The table lists the work function, surface energy and mean nearest-neighbour distance of 7 films with (110) faces. All values were calculated with PBE in the unnamed plane-wave code.

| crystal | crystal structure | film | work function (eV) | surface energy (J/m²) | mean nearest-neighbour distance (Å) |
|---|---|---|---|---|---|
| PbBi(110) | P4/mmm | 7.5 Å | 3.91 | 0.35 | 3.4384 |
| LaMg(110) | CsCl type | 14.0 Å | 3.25 | 0.80 | 3.3895 |
| NiPt(110) | P4/mmm | 5.8 Å | 5.26 | 2.07 | 2.5975 |
| ReMoTe2S2(110) | Imm2 | 5.1 Å | 4.62 | 0.45 | 2.4828 |
| Al2CoCu(110) | P4/mmm | 8.2 Å | 4.68 | 1.55 | 2.4684 |
| Al2CoNi(110) | P4/mmm | 10.2 Å | 4.78 | 1.77 | 2.4410 |
| Co2CuAg(110) | P4mm | 3.8 Å | 4.68 | 1.56 | 2.4291 |

Of all entries, NiPt(110) shows the largest work function, 5.26 eV. At the other end is LaMg(110), with 3.25 eV. In most cases, where the surface energy is higher, the work function is larger. LaMg(110) goes against this. Its surface energy is higher than that of PbBi(110) (0.80 J/m² against 0.35 J/m²). Yet its work function is smaller (3.25 eV against 3.91 eV).